The following table holds calculated values. It gives the band gaps for 8 crystals of space group Pbcn. The calculations used PBE0@PBE in GPAW. The structures used here were not relaxed with the same method. Their relaxation had been done with PBEsol. The mean atomic mass is fixed by the composition. It was not calculated.

```
crystal  band gap (eV)  mean atomic mass (u)
Ir2Se3            1.49                   124
Ru2Si3            1.72                    57
Os2Si3            2.16                    93
SnO2              3.75                    50
GeO2              4.40                    35
TaAlO4            6.01                    45
ZrO2              6.55                    41
SiO2              8.44                    20
```

- In most cases, the crystal with the higher mean atomic mass has the smaller band gap.
- Compare Os2Si3 with Ru2Si3. The mean atomic mass is higher for Os2Si3 (93 u against 57 u). The band gap is larger for Os2Si3 (2.16 eV against 1.72 eV). This runs against the tendency.
- In the series SiO2 8.44 eV, GeO2 4.40 eV, SnO2 3.75 eV, one element is replaced by the next one down its group. The band gap decreases with each step.
- 5 crystals in the table contain oxygen. Their mean band gap is 5.83 eV. The mean for the other crystals is 1.79 eV.
- No crystal in the table has a band gap above that of SiO2, which is 8.44 eV. None has a band gap below that of Ir2Se3, which is 1.49 eV.